### Work function, surface energy and mean nearest-neighbour distance across films with (110) faces, computed values

The table below lists the work function, surface energy and mean nearest-neighbour distance of 12 films with (110) faces, all calculated with PBEsol in VASP 6.6.1.

```
crystal        crystal structure    film  work function (eV)  surface energy (J/m²)  mean nearest-neighbour distance (Å)
TaTe4(110)                P4/mcc   9.2 Å                 4.1                   0.23                                 2.84
MgIn(110)                 P4/mmm   4.6 Å                 3.8                   0.69                                 3.14
ThS(110)               rock salt   6.0 Å                 3.1                   1.41                                 2.77
CeS(110)               rock salt   7.9 Å                 2.4                   1.42                                 2.75
MgZrInRu(110)               P4mm  11.6 Å                 4.1                   1.51                                 2.74
LuNiSb(110)         half-Heusler  10.9 Å                 3.8                   1.53                                 2.61
TiRhAs(110)         half-Heusler   6.2 Å                 4.2                   1.95                                 2.46
AlGaRu2(110)              P4/mmm   8.4 Å                 4.8                   2.26                                 2.56
NiCu3Ru(110)                I4mm   5.3 Å                 4.9                   2.27                                 2.46
TaC(110)             zinc blende  10.2 Å                 4.1                   2.47                                 2.04
PtRh(110)                 P4/mmm  11.6 Å                 5.5                   2.52                                 2.68
FeNi(110)                 P4/mmm   5.2 Å                 4.8                   2.75                                 2.44
```

Most crystals with a higher surface energy show a smaller mean nearest-neighbour distance, but this holds as a tendency rather than a rule. Compare PtRh(110) with TiRhAs(110). Although PtRh(110) has a higher surface energy (2.52 J/m² versus 1.95 J/m²), its mean nearest-neighbour distance is larger (2.68 Å versus 2.46 Å).